Exercise: density of states near the Fermi level, outward shift of the neighbours and defect formation energy for titanium vacancies

Below are 13 titanium vacancies. For each one the density of states near the Fermi level, outward shift of the neighbours and defect formation energy were calculated with PBE, using Quantum ESPRESSO 7.5.

```
crystal   crystal structure                                      defect  DOS within 0.4 eV of the Fermi level (states/eV per atom)  mean outward shift of neighbours (Å)  defect formation energy (eV)
TiCrS4                 Cmmm                Ti vacancy, cell of 23 atoms                                                      0.604                                 0.048                           6.3
TiC               rock salt                Ti vacancy, cell of 31 atoms                                                      0.249                                 0.057                           8.7
TiWSi2                 Imm2                Ti vacancy, cell of 31 atoms                                                      0.483                                -0.067                           2.5
Ti2CN                  R-3m                Ti vacancy, cell of 27 atoms                                                      0.221                                 0.079                           5.6
TiTa3C4               Pm-3m                Ti vacancy, cell of 31 atoms                                                      0.272                                 0.057                           4.9
TiNbRu2             Heusler                Ti vacancy, cell of 31 atoms                                                      0.607                                -0.002                           1.7
HfTiW4                F-43m                Ti vacancy, cell of 23 atoms                                                      0.742                                 0.006                           5.7
Ti2Zn                I4/mmm                Ti vacancy, cell of 26 atoms                                                      0.968                                -0.059                           1.9
Ti4Si3Ge               Cmmm  Ti vacancy (site 2 of 5), cell of 31 atoms                                                      0.665                                -0.044                           1.4
ZrTiN2                 R-3m                Ti vacancy, cell of 27 atoms                                                      0.296                                 0.111                           2.9
TiTaNi4               F-43m                Ti vacancy, cell of 23 atoms                                                      1.111                                -0.051                           2.0
Ti2Cd                I4/mmm                Ti vacancy, cell of 26 atoms                                                      0.925                                -0.024                           2.6
TiMoC2                 R-3m                Ti vacancy, cell of 27 atoms                                                      0.330                                 0.022                           5.3
```

There is a trend. A higher density of states near the Fermi level tends to go with a smaller outward shift of the neighbours. The trend has exceptions. One is the Ti vacancy in HfTiW4. Its density of states near the Fermi level is 0.742 states/eV per atom, above the 0.483 states/eV per atom of the Ti vacancy in TiWSi2. But its outward shift of the neighbours, 0.006 Å, is larger than the -0.067 Å of the Ti vacancy in TiWSi2. The Ti vacancy in ZrTiN2 has the largest outward shift of the neighbours in the table, 0.111 Å. The smallest outward shift of the neighbours belongs to the Ti vacancy in TiWSi2, with -0.067 Å. Take the 4 crystals that contain carbon. Their outward shift of the neighbours is 0.054 Å on average. The remaining crystals average -0.009 Å. Each defect is neutral. Its energy assumes that atoms are exchanged with the pure elements.